This table covers 14 crystals that contain lead. Its columns show the maximum zone-centre phonon frequency without LO shift, mean nearest-neighbour distance and formation energy. Each value is the result of a calculation with PET-OMat-S, done in UPET 0.3.1.

| crystal | max. phonon at Γ, no LO shift (cm⁻¹) | mean nearest-neighbour distance (Å) | formation energy (eV/atom) |
|---|---|---|---|
| CsPbI3 (cubic perovskite) | 61.01 | 3.4625 | -1.137 |
| Sn9Pb (C2) | 121.15 | 3.0842 | 0.040 |
| Sn2Pb2TeSe3 (Pmmm) | 139.25 | 3.0814 | -0.451 |
| Al2Pb (antifluorite) | 159.67 | 2.9955 | 0.459 |
| Pb3TeSeS (Imm2) | 162.27 | 3.0541 | -0.485 |
| Sn2Pb2TeS3 (Pmmm) | 188.14 | 2.9914 | -0.400 |
| ZnPb4Te3S2 (Cm) | 222.35 | 2.8560 | -0.400 |
| Hg2Pb4SeS5 (P3m1) | 243.91 | 2.7480 | -0.308 |
| Zn5PbS6 (P3m1) | 328.42 | 2.3958 | -0.711 |
| HgPt10Si2Pb (Pmmm) | 352.55 | 2.5704 | -0.335 |
| VSnPbC (P3m1) | 531.77 | 2.2542 | 0.726 |
| SiSnPbC (Cm) | 745.52 | 2.3001 | 0.444 |
| Si2PbN4 (P2_1/m) | 980.67 | 1.7927 | -0.292 |
| SrLi2PbH6 (P4/mmm) | 1121.87 | 2.0424 | -0.197 |

Crystals with a higher maximum zone-centre phonon frequency without LO shift mostly have a smaller mean nearest-neighbour distance. The rule is not strict, though. Pb3TeSeS and Al2Pb go against the trend. The maximum zone-centre phonon frequency without LO shift is 162.27 cm⁻¹ for Pb3TeSeS and 159.67 cm⁻¹ for Al2Pb. But the mean nearest-neighbour distance is 3.0541 Å for Pb3TeSeS and 2.9955 Å for Al2Pb, so it is larger for Pb3TeSeS. CsPbI3 has the largest mean nearest-neighbour distance in the table, at 3.4625 Å. Si2PbN4 has the smallest, at 1.7927 Å.